Table lists 17 crystals of space group P-1 with density and volume per atom, calculated with PBE in VASP. Mean atomic mass is not a calculated result. It follows from the formula.

\begin{tabular}{lrrr}
\hline
crystal & mean atomic mass (u) & density (g/cm³) & volume per atom (Å³) \\
\hline
Li2H & 4.96 & 0.72 & 11.51 \\
LiF & 12.97 & 2.60 & 8.30 \\
Na2B5 & 14.29 & 1.28 & 18.58 \\
NaCuH4 & 15.09 & 1.82 & 13.78 \\
SiB & 19.45 & 2.90 & 11.13 \\
MoH3 & 24.74 & 4.65 & 8.83 \\
KF & 29.05 & 2.79 & 17.31 \\
Mg5Te2 & 53.82 & 3.24 & 27.57 \\
Mg2CdSe3 & 66.32 & 5.00 & 22.02 \\
WS2 & 82.65 & 6.54 & 20.98 \\
BiSbP2 & 98.17 & 5.52 & 29.53 \\
PdPt3Se8 & 110.29 & 7.63 & 24.00 \\
In & 114.82 & 6.95 & 27.45 \\
Ta & 180.95 & 16.14 & 18.62 \\
W & 183.84 & 19.15 & 15.94 \\
AuBi5 & 206.98 & 10.67 & 32.21 \\
Pb & 207.20 & 10.68 & 32.22 \\
\hline
\end{tabular}

Of all entries, Pb has the largest volume per atom and LiF the smallest (32.22 Å³ and 8.30 Å³). Where the mean atomic mass is higher, the volume per atom is mostly larger too. Counterexample: mean atomic mass of W is higher than that of Mg5Te2 (183.84 u, 53.82 u), yet the volume per atom of W is smaller (15.94 Å³, 27.57 Å³). Averaged over the 3 crystals that contain hydrogen, the volume per atom is 11.37 Å³. Over the rest it is 21.85 Å³.